Minimum direct gap, elastic constant C33 and elastic constant C13 of crystals of three elements

r2SCAN+D4 calculations with the unnamed plane-wave code were performed for 11 crystals of three elements, and the resulting minimum direct gap, elastic constant C33 and elastic constant C13 are given in the table.

```
crystal             minimum direct gap (eV)  C33 (GPa)  C13 (GPa)
BiSbSe3 (R3m)                         0.437         33      17.36
GaAlSb2 (R3m)                         0.717        114      27.73
In3AsP2 (I-4m2)                       0.739         94      52.46
InCuSe2 (P6_3/mmc)                    0.796        194      42.10
CuInS2 (P6_3/mmc)                     1.304        234      52.42
GaAlAs2 (R3m)                         1.406        156      36.32
Al2TeSe (P-6m2)                       1.740         28       7.42
K3SI (R3)                             2.266         16       9.79
CaMg2N2 (P-3m1)                       2.821        190      56.49
Li3SI (R3)                            4.141         51      17.97
H4NF (P6_3mc)                         6.840         38      26.55
```

The elastic constants C33 range from 16 GPa for K3SI to 234 GPa for CuInS2. As a general tendency, crystals whose elastic constant C33 is higher also have a higher elastic constant C13.

This tendency is not followed by InCuSe2 and In3AsP2. Although the elastic constant C33 of InCuSe2 is higher (194 GPa against 94 GPa), its elastic constant C13 of 42.10 GPa is lower than the 52.46 GPa of In3AsP2. A mean elastic constant C33 of 174 GPa is found for the 3 crystals that contain indium, and of 78 GPa for the others.